Isotopically pure lattice thermal conductivity at 300 K and minimum optical phonon frequency for a set of crystals that contain silicon

For 6 crystals that contain silicon, isotopically pure lattice thermal conductivity at 300 K and minimum optical phonon frequency were calculated with r2SCAN using the unnamed plane-wave code. The results are given below. Unlike the other columns, the mean atomic mass does not come from the calculations but from the formula.

| crystal | structure | lattice thermal conductivity at 300 K, single isotopes (W/(m K)) | mean atomic mass (u) | min. optical phonon at Γ (cm⁻¹) |
|---|---|---|---|---|
| Si3Ge4Pb | R3m | 14.26 | 72.7 | 36.0 |
| CdAg2SiTe4 | I-42m | 1.12 | 108.3 | 28.5 |
| MgSiO3 | R3c | 20.62 | 20.1 | 283.0 |
| SiGePb | C2/m | 13.12 | 102.6 | 37.2 |
| HfSiSn2O8 | Cmmm | 13.84 | 47.7 | 79.0 |
| Mg3ZnSi2O8 | R-3m | 15.18 | 23.0 | 143.8 |

- The isotopically pure lattice thermal conductivity at 300 K ranges from 1.12 W/(m K) for CdAg2SiTe4 to 20.62 W/(m K) for MgSiO3.
- Where the mean atomic mass is higher, the isotopically pure lattice thermal conductivity at 300 K is usually lower.
- The tendency does not hold for Si3Ge4Pb compared with HfSiSn2O8. With mean atomic mass values of 72.7 u and 47.7 u, their isotopically pure lattice thermal conductivities at 300 K are 14.26 W/(m K) and 13.84 W/(m K), so the isotopically pure lattice thermal conductivity at 300 K of Si3Ge4Pb is higher.
- Averaged over the 3 entries that contain oxygen, the isotopically pure lattice thermal conductivity at 300 K is 16.55 W/(m K), compared with 9.50 W/(m K) for the rest.

The results do not address whether each crystal can be made. Not all of them have been made, and some exist only on paper.